This table covers 12 crystals that contain molybdenum. For each it gives density, mean nearest-neighbour distance and formation energy, as calculated with optB88-vdW using VASP.

| crystal | density (g/cm³) | mean nearest-neighbour distance (Å) | formation energy (eV/atom) |
|---|---|---|---|
| NbMoB4 (Immm) | 7.05 | 1.9898 | −0.469 |
| MoN (zinc blende) | 7.27 | 2.0132 | −0.252 |
| VMoN (I4_1md) | 7.90 | 2.0388 | −0.719 |
| VMoN2 (P312) | 7.70 | 2.1047 | −0.930 |
| VMoN2 (P-6m2) | 7.69 | 2.1143 | −0.962 |
| TaWMoN3 (R3) | 13.23 | 2.2030 | −0.721 |
| RuMoGe2 (P2_1) | 9.29 | 2.4950 | −0.103 |
| MoGe (P2_13) | 8.86 | 2.5145 | −0.047 |
| MnAlMo (I4mm) | 7.27 | 2.5237 | −0.232 |
| AlWMo (I4mm) | 10.80 | 2.6986 | −0.075 |
| TaW2Mo (P4mm) | 16.24 | 2.7659 | −0.113 |
| TaW2Mo (Heusler) | 16.24 | 2.7764 | −0.079 |

TaW2Mo (Heusler) has the largest mean nearest-neighbour distance in the table, 2.7764 Å. NbMoB4 has the smallest mean nearest-neighbour distance, 1.9898 Å. Where the mean nearest-neighbour distance is larger, the density is mostly higher as well. One exception is MnAlMo against VMoN. MnAlMo has the larger mean nearest-neighbour distance (2.5237 Å against 2.0388 Å), but its density is lower: 7.27 g/cm³ against 7.90 g/cm³.